# Computed minimum direct gap and mean nearest-neighbour distance for films that contain selenium

The table below gives the minimum direct gap and mean nearest-neighbour distance of 15 films that contain selenium, all calculated with PBE in GPAW.

```
crystal,crystal structure,film,minimum direct gap (eV),mean nearest-neighbour distance (Å)
AlAgSeS(010),Cc,4.2 Å,3.0,2.35
BeSe(110),zinc blende,20.1 Å,2.8,2.22
Zn4TeSeS2(010),Cm,4.0 Å,2.6,2.33
MgZnSeS(11-20),P3m1,8.1 Å,2.6,2.37
Zn2SeS(11-20),P3m1,9.9 Å,2.1,2.35
SrMgTeSe(11-20),R3m,8.7 Å,1.8,2.75
Cd2SeS(11-20),P3m1,6.4 Å,1.8,2.54
Zn3Se2S(110),–,"12 Å, S at the surface",1.6,2.39
BaAg2SnSe4(010),I222,7.7 Å,1.5,2.64
Cd7Se2S5(110),–,"15 Å, Se at the surface",1.2,2.54
CdSe(110),zinc blende,11.0 Å,1.2,2.64
Hg2TeSe(11-20),P3m1,6.9 Å,1.0,2.70
PbSe(110),rock salt,17.6 Å,0.8,2.92
ScSnSe2I(100),I-4m2,6.8 Å,0.7,2.70
Ge2TeSe(10-10),–,"7 Å, Se at the surface",0.2,2.77
```

The minimum direct gap is largest for AlAgSeS(010), at 3.0 eV, and smallest for Ge2TeSe(10-10), at 0.2 eV. There is a general tendency for the mean nearest-neighbour distance to be smaller where the minimum direct gap is larger.

The trend breaks down for SrMgTeSe(11-20) and Cd7Se2S5(110). Although SrMgTeSe(11-20) has the larger minimum direct gap of the two (1.8 eV and 1.2 eV), its mean nearest-neighbour distance is larger than that of Cd7Se2S5(110) (2.75 Å and 2.54 Å). Averaged over the 7 crystals that contain sulfur, the minimum direct gap is 2.1 eV. For the others it is 1.2 eV.